So far, 8 crystals with the rutile structure have been calculated with LDA in CP2K, and their lattice parameter c and band gap are listed in the table. Only the mean atomic mass does not come from the calculations, since it follows directly from the formula.

```
crystal  c (Å)  mean atomic mass (u)  band gap (eV)
MgF2      3.07                 20.77          6.732
SiO2      2.67                 20.03          5.681
ZnF2      3.11                 34.46          3.313
MgH2      2.95                  8.77          2.845
SnO2      3.19                 50.24          1.080
SnS2      3.75                 60.94          0.000
Ti2N      2.98                 36.58          0.000
SnSe2     3.96                 92.22          0.000
```

With some exceptions, the crystals whose mean atomic mass is higher show a smaller band gap. Against this trend, MgF2 has a higher mean atomic mass than MgH2 (20.77 u and 8.77 u), but its band gap of 6.732 eV is larger than the 2.845 eV of MgH2. Of the crystals listed, 3 contain tin. Their mean band gap is 0.360 eV, while the remaining ones average 3.714 eV.